Calculations with GLLB-SC in GPAW gave the effective electron mass and band gap of the 7 crystals that contain iodine in this table. A separate method, PBEsol, was used to relax the structures first. The mean atomic mass is not a calculated result. It follows from the formula.

| crystal | structure | electron mass (mₑ) | mean atomic mass (u) | band gap (eV) |
|---|---|---|---|---|
| GaCuI4 | I-4 | 0.8 | 106.8 | 3.014 |
| LiI | rock salt | 0.5 | 66.9 | 7.128 |
| Cs3KIBrCl2 | P4/mmm | 0.4 | 89.4 | 7.834 |
| LiInPI | R3m | 0.4 | 69.9 | 1.448 |
| TlBiI4 | Cmmm | 0.3 | 153.5 | 1.758 |
| Cd4P6ICl | C2 | 0.3 | 66.5 | 2.017 |
| Cd2PI | P3m1 | 0.1 | 95.7 | 0.790 |

The effective electron mass ranges from 0.1 mₑ for Cd2PI to 0.8 mₑ for GaCuI4. Crystals with a larger effective electron mass mostly have a larger band gap. GaCuI4 breaks this tendency: its effective electron mass is larger than that of Cs3KIBrCl2 (0.8 mₑ against 0.4 mₑ), yet its band gap is smaller (3.014 eV against 7.834 eV). The mean effective electron mass is 0.3 mₑ among the 3 crystals that contain phosphorus and 0.5 mₑ among the rest.

Whether all these crystals can be made is not shown by such calculations, and some of them exist only on paper.